Below are minimum direct gap and volume per atom for 6 crystals that contain ytterbium. The values come from r2SCAN calculations run in VASP 6.6.1. The formula alone gives the mean atomic mass. It is not an output of the calculations.

| crystal | structure | mean atomic mass (u) | minimum direct gap (eV) | volume per atom (Å³) |
|---|---|---|---|---|
| YbMg2Sb2 | P-3m1 | 93.0 | 1.972 | 28.032 |
| NaYbTe2 | R-3m | 112.8 | 2.735 | 30.706 |
| YbTe | rock salt | 150.3 | 2.841 | 31.314 |
| Yb2Ti2O7 | Fd-3m | 50.3 | 3.148 | 11.315 |
| NaYbSe2 | R-3m | 88.5 | 3.408 | 24.531 |
| NaYbS2 | R-3m | 65.0 | 3.703 | 21.637 |

Of all entries, YbTe shows the largest volume per atom (31.314 Å³) and Yb2Ti2O7 the smallest (11.315 Å³). Sorted by mean atomic mass, the crystals stand in exactly the same order as sorted by volume per atom. Down the group the volume per atom climbs without a break: NaYbS2 21.637 Å³, NaYbSe2 24.531 Å³, NaYbTe2 30.706 Å³.